## Table of distance to the site's neighbours and change in volume per atom for magnesium-doped crystals

Each row is one of 14 magnesium-doped crystals. The columns give the distance to the site's neighbours and change in volume per atom. These are calculated values, obtained with PET-OMat-S+D3(BJ) in UPET.

\begin{tabular}{lrrrr}
\hline
crystal & crystal structure & defect & mean distance to neighbours (Å) & change in volume (\%) \\
\hline
Na3Sb & P6\_3/mmc & Mg-doped, cell of 24 atoms & 3.296 & -1.135 \\
La2AgIrSb2 & R3m & Mg-doped, cell of 24 atoms & 3.039 & 0.865 \\
Sb2Te3 & R-3m & Mg-doped, cell of 35 atoms & 2.965 & -1.165 \\
ZnTe & wurtzite & Mg-doped, +0.8\% biaxial strain in the (0001) plane, cell of 36 atoms & 2.770 & 0.402 \\
AlGaInSb3 & P3m1 & Mg-doped, cell of 24 atoms & 2.748 & 0.888 \\
Al3InAs4 & P-43m & Mg-doped, cell of 32 atoms & 2.570 & 0.998 \\
ZnSe & wurtzite & Mg-doped, cell of 36 atoms & 2.534 & 0.786 \\
Al2AsP & R3m & Mg-doped, +0.5\% biaxial strain in the (0001) plane, cell of 28 atoms & 2.533 & 0.731 \\
WS2 & P6\_3/mmc & Mg-doped, cell of 24 atoms & 2.474 & 1.079 \\
LaAuO2 & P6\_3/mmc & Mg-doped, cell of 32 atoms & 2.242 & -3.612 \\
Al2GaInO6 & R3 & Mg-doped, cell of 40 atoms & 2.127 & -0.954 \\
Al3InO6 & R3 & Mg-doped, cell of 40 atoms & 2.118 & -0.822 \\
LiVPO5 & Pnma & Mg-doped, cell of 32 atoms & 2.086 & 0.857 \\
LiAlO2 & P4\_12\_12 & Mg-doped, cell of 32 atoms & 1.988 & 2.278 \\
\hline
\end{tabular}

The largest change in volume per atom belongs to Mg-doped LiAlO2 (2.278 %). The smallest change in volume per atom belongs to Mg-doped LaAuO2 (−3.612 %). In this table, the distance to the site's neighbours says little about the change in volume per atom.